Table of change in volume per atom, gap between filled and empty levels and distance to the site's neighbours for point defects in crystals that contain aluminium

Calculated values of change in volume per atom, gap between filled and empty levels and distance to the site's neighbours are given for 11 point defects in crystals that contain aluminium. All calculations were carried out in the unnamed plane-wave code at the HSE06 level.

| crystal | crystal structure | defect | change in volume (%) | gap between filled and empty levels (eV) | mean distance to neighbours (Å) |
|---|---|---|---|---|---|
| Ti4AlN3 | P6_3/mmc | 12.5% In | 0.643 | 0.0 | 2.91 |
| Al2Ru | Fddd | Ir-doped, cell of 48 atoms | 0.215 | 0.0 | 2.65 |
| Al6InSb7 | R3m | 14.3% Si | -3.215 | 0.0 | 2.54 |
| AlAgS2 | P3m1 | 25% Se | 4.044 | 2.2 | 2.49 |
| Al2O3 | C2/m | P-doped, cell of 60 atoms | 2.333 | 1.6 | 2.32 |
| Al4Bi2O9 | Pbam | S-doped, cell of 30 atoms | 4.212 | 3.6 | 2.31 |
| BaAl2O4 | P6_322 | S-doped, cell of 42 atoms | 4.523 | 5.3 | 2.25 |
| Al4CO4 | Cmc2_1 | 3.12% S | 1.049 | 4.0 | 2.21 |
| MgAl2O4 | Cmcm | Cd-doped, cell of 70 atoms | 2.055 | 1.2 | 2.14 |
| NbAlO4 | C2/m | 25% Ga | 1.516 | 5.2 | 1.97 |
| AlN | zinc blende | Ni-doped, cell of 54 atoms | 0.207 | 2.7 | 1.93 |

A tendency is seen for the gap between filled and empty levels to be smaller where the distance to the site's neighbours is larger. An exception to this tendency is S-doped BaAl2O4: its distance to the site's neighbours is larger than that of Ni-doped AlN (2.25 Å against 1.93 Å), yet its gap between filled and empty levels is larger (5.3 eV against 2.7 eV). Of the crystals listed, 6 contain oxygen. Their mean gap between filled and empty levels is 3.5 eV, against 1.0 eV for the remaining entries.